# Table of shear modulus and bulk modulus for crystals that contain iron

Calculated shear modulus and bulk modulus for 7 crystals that contain iron. Method: PET-OMat-S. Code: UPET. Not computed: mean atomic mass. It is fixed by the formula.

| crystal | shear modulus (GPa) | bulk modulus (GPa) | mean atomic mass (u) |
|---|---|---|---|
| Al3FeCo4 (Im-3m) | 100.5 | 176.2 | 46.57 |
| ZnAl2FeNi2 (Pm) | 66.1 | 155.3 | 48.76 |
| ZnFe6Si (R-3m) | 57.6 | 106.5 | 53.57 |
| FeCo8Ni (P3m1) | 86.9 | 136.4 | 58.60 |
| FeCo2SnB (P4/mmm) | 91.1 | 173.5 | 60.65 |
| HfFe4Mo (P6_3mc) | 60.8 | 134.9 | 82.97 |
| Fe3CoNi5Pt3 (Pmm2) | 92.4 | 146.3 | 92.10 |

Al3FeCo4 has the highest bulk modulus in the table, 176.2 GPa. ZnFe6Si has the lowest, 106.5 GPa. Where the shear modulus is higher, the bulk modulus is mostly higher as well. FeCo8Ni is an exception with respect to ZnAl2FeNi2. Its shear modulus is higher (86.9 GPa against 66.1 GPa), but its bulk modulus is lower (136.4 GPa against 155.3 GPa).